Computed volume per atom and density of crystals that contain silicon

Listed here are 12 crystals that contain silicon together with their volume per atom and density. The calculations used PBEsol as implemented in VASP 6.6.1. Unlike the other columns, the mean atomic mass needs no calculation beyond the formula.

| crystal | structure | volume per atom (Å³) | mean atomic mass (u) | density (g/cm³) |
|---|---|---|---|---|
| Cr6SiSnB | P-6 | 11.82 | 52 | 7.329 |
| Nb2Si2CN | P4mm | 11.40 | 45 | 6.505 |
| Si8GePb3 | Cm | 24.38 | 77 | 5.216 |
| V2NiPt5Si8 | Pm | 14.20 | 85 | 9.941 |
| Si2SnPbS6 | R3 | 26.39 | 57 | 3.614 |
| Sc2ZnCuSi4 | P-4m2 | 15.24 | 41 | 4.511 |
| ZrTaMo2Si8 | C222 | 14.29 | 57 | 6.667 |
| Si3GeSn2C4 | R3m | 14.39 | 44 | 5.105 |
| CoPdPt2Si2Ge2 | I4mm | 14.13 | 95 | 11.118 |
| Si5GeN8 | I-4 | 9.88 | 23 | 3.904 |
| NbSi6C7 | R3m | 10.85 | 25 | 3.777 |
| HfTiNbVSi8 | Amm2 | 14.34 | 50 | 5.742 |

- Of all entries, CoPdPt2Si2Ge2 has the highest density (11.118 g/cm³) and Si2SnPbS6 the lowest (3.614 g/cm³).
- Crystals with a higher mean atomic mass mostly have a higher density as well.
- The trend does not hold for Si2SnPbS6 and Si3GeSn2C4. Although the mean atomic mass of Si2SnPbS6 is higher (57 u versus 44 u), its density is lower (3.614 g/cm³ versus 5.105 g/cm³).
- More space per atom accounts for the difference. With 26.39 Å³ per atom against 14.39 Å³ for Si3GeSn2C4, Si2SnPbS6 ends up less dense, although its atoms are heavier.
- Si8GePb3 and Cr6SiSnB are another exception. Si8GePb3 has the higher mean atomic mass (77 u against 52 u), yet its density is lower, at 5.216 g/cm³ compared with 7.329 g/cm³.
- The lower density of Si8GePb3 comes entirely from the space its atoms occupy. Its volume per atom is 24.38 Å³, compared with 11.82 Å³ for Cr6SiSnB, and this more than offsets its heavier atoms.